# The effective hole mass and Poisson's ratio of crystals that contain sulfur

What follows is a table of 6 crystals that contain sulfur, each given with its effective hole mass and Poisson's ratio. None of these figures was measured: they come from calculations with PBEsol, carried out in the unnamed code.

```
crystal	hole mass (mₑ)	Poisson's ratio
Cu3PS4 (I-42m)	0.390	0.3255
Ga2Cu2TeS3 (C2)	0.251	0.3082
Y4Cu4SeS3O4 (I4mm)	0.679	0.3074
Al4SeS3 (Pm)	0.853	0.2911
Mg6Se5S (P-62m)	0.431	0.2665
SrAlGaS4 (P4/nbm)	0.871	0.2447
```

The table points to an inverse tendency: the effective hole mass mostly declines as the Poisson's ratio grows. One departure from the rule concerns Cu3PS4 and Ga2Cu2TeS3. Although Cu3PS4 has the higher Poisson's ratio (0.3255, compared with 0.3082), its effective hole mass of 0.390 mₑ is larger than the 0.251 mₑ of Ga2Cu2TeS3. Separating out the 3 crystals that contain copper gives an average Poisson's ratio of 0.3137 for this group and 0.2674 for all others. A close match in Poisson's ratio does not guarantee a close match in effective hole mass. Ga2Cu2TeS3 and Y4Cu4SeS3O4 lie at 0.3082 and 0.3074 in the one, yet at 0.251 mₑ and 0.679 mₑ in the other.